**Maximum gap near the Fermi level and substitution energy of point defects in crystals that contain selenium**

We look at the maximum gap near the Fermi level and substitution energy of 13 point defects in crystals that contain selenium. The numbers are calculated, not measured. The method is rVV10, and the program is VASP 6.6.1.

| crystal | crystal structure | defect | max. gap near the Fermi level (eV) | substitution energy (eV) |
|---|---|---|---|---|
| Bi4Se3S3 | Pm | In-doped, cell of 40 atoms | 0.968 | 0.16 |
| Ge2SeS | Pmn2_1 | I-doped, cell of 32 atoms | 0.832 | 0.86 |
| Ge3SnSe3S | Pm | Br-doped, cell of 32 atoms | 0.771 | -0.02 |
| W2SeS3 | P3m1 | P-doped, cell of 24 atoms | 0.720 | 1.65 |
| W2TeSe3 | Imm2 | V-doped, cell of 24 atoms | 0.716 | -0.46 |
| GeSe | Pnma | Mn-doped, cell of 32 atoms | 0.692 | 0.43 |
| GeSnSe2 | Pmn2_1 | As-doped, cell of 32 atoms | 0.517 | 1.26 |
| Ge4TeSe2S | Pm | I-doped, cell of 32 atoms | 0.503 | 0.50 |
| Zr2Hf3SeS9 | Cm | As-doped, cell of 30 atoms | 0.317 | 2.71 |
| Mo2Te3Se | P3m1 | Bi-doped, cell of 36 atoms | 0.271 | 1.26 |
| GeSb2Te2Se2 | R3m | Pb-doped, cell of 28 atoms | 0.261 | -0.50 |
| SbAsSe3 | Pnma | Mg-doped, cell of 40 atoms | 0.256 | -1.18 |
| Sb2TeSe2 | R3m | Si-doped, cell of 35 atoms | 0.231 | 0.97 |

The substitution energy and the maximum gap near the Fermi level show no clear relation in this table. The mean maximum gap near the Fermi level is 0.249 eV for the 3 crystals that contain antimony. It is 0.631 eV for the others. The range of the maximum gap near the Fermi level runs from 0.231 eV for Si-doped Sb2TeSe2 to 0.968 eV for In-doped Bi4Se3S3. We treat only neutral defects. The energies assume atoms come from or go to the pure elements.